Listed below are the shear modulus and volume per atom of 10 crystals that contain tungsten. All values were calculated with SevenNet-l3i5 in SevenNet.

```
crystal            shear modulus (GPa)  volume per atom (Å³)
HfTiW2Si4 (Pmm2)                  47.9                  15.7
ZrAlWC (P-3m1)                    53.7                  15.5
W2MoSi6 (C2/m)                    98.5                  13.7
HfWO5 (Cc)                        53.3                  12.7
Fe3W (Fm-3m)                      70.8                  12.6
ZrTi2WO8 (Pmmm)                   77.7                  11.9
MnCo2WP2 (Pmn2_1)                 65.7                  11.8
RuWMoB2 (Cmmm)                    98.7                  11.3
V3WO8 (Cmmm)                      71.2                  11.0
Fe2WB3 (Amm2)                    104.2                   8.9
```

In general, the shear modulus is lower for crystals whose volume per atom is larger. W2MoSi6 runs against this tendency: its volume per atom is larger than that of MnCo2WP2 (13.7 Å³ vs. 11.8 Å³), but its shear modulus is higher (98.5 GPa vs. 65.7 GPa). The shear modulus is highest for Fe2WB3 (104.2 GPa) and lowest for HfTiW2Si4 (47.9 GPa).